The numbers below are calculated, not measured: shear modulus and longitudinal speed of sound for 12 crystals of two elements, obtained with RPBE in GPAW.

| crystal | structure | shear modulus (GPa) | longitudinal speed of sound (km/s) |
|---|---|---|---|
| LaBi | rock salt | 24.74 | 3.2 |
| HfPt | CsCl type | 32.23 | 3.6 |
| InAs | rock salt | 24.84 | 3.7 |
| Ge3As4 | P-43m | 26.93 | 4.0 |
| HfRu | CsCl type | 93.55 | 4.8 |
| SiSn | zinc blende | 36.74 | 4.9 |
| LaP | rock salt | 42.87 | 5.0 |
| Si3As4 | P-43m | 36.96 | 5.0 |
| ScRu | CsCl type | 51.25 | 5.3 |
| NiSi2 | fluorite | 45.85 | 6.6 |
| GeO2 | rutile | 120.55 | 7.8 |
| ScN | rock salt | 151.53 | 9.7 |

In this set, ScN has the highest longitudinal speed of sound, 9.7 km/s, and LaBi the lowest, 3.2 km/s. There is a general tendency for the longitudinal speed of sound to be higher when the shear modulus is higher, but it is a tendency, not a strict rule. HfRu and LaP go against the trend. The shear modulus is higher for HfRu (93.55 GPa versus 42.87 GPa), but the longitudinal speed of sound of HfRu (4.8 km/s) is lower than that of LaP (5.0 km/s).